Formation energy, density and mean nearest-neighbour distance across a set of crystals that contain silicon

Using MACE-MPA-0 in MACE 0.3.16, formation energy, density and mean nearest-neighbour distance were calculated for 9 crystals that contain silicon, and the table gives the results. Unlike the other columns, the mean atomic mass comes from the formula, not from the calculations.

| crystal | formation energy (eV/atom) | density (g/cm³) | mean nearest-neighbour distance (Å) | mean atomic mass (u) |
|---|---|---|---|---|
| PtSi (P2_13) | -0.4648 | 12.488 | 2.471 | 111.58 |
| Ni3IrSi3Ge (Pm) | -0.4976 | 8.293 | 2.341 | 65.65 |
| Ti2NiPtSi2 (Pmc2_1) | -0.9294 | 7.928 | 2.437 | 67.61 |
| TiSiO4 (P-6m2) | -3.0535 | 1.857 | 1.671 | 23.32 |
| Ni4SiGe (R-3m) | -0.2879 | 7.062 | 2.310 | 55.91 |
| SiGe3O8 (P3) | -2.0642 | 2.912 | 1.698 | 31.16 |
| Si3GeO8 (Cmmm) | -2.5206 | 4.645 | 1.791 | 23.74 |
| SrSi2 (P4_132) | -0.3619 | 3.420 | 2.681 | 47.93 |
| Ni2PdPtSiGe3 (Pm) | -0.4190 | 9.309 | 2.398 | 83.11 |

In most cases, the mean nearest-neighbour distance is larger where the formation energy is higher. Compare Ni4SiGe with PtSi: Ni4SiGe has the higher formation energy, -0.2879 eV/atom against -0.4648 eV/atom, and still its mean nearest-neighbour distance (2.310 Å) is smaller than that of PtSi (2.471 Å). Looking at the formation energy alone, the range runs from -3.0535 eV/atom for TiSiO4 to -0.2879 eV/atom for Ni4SiGe.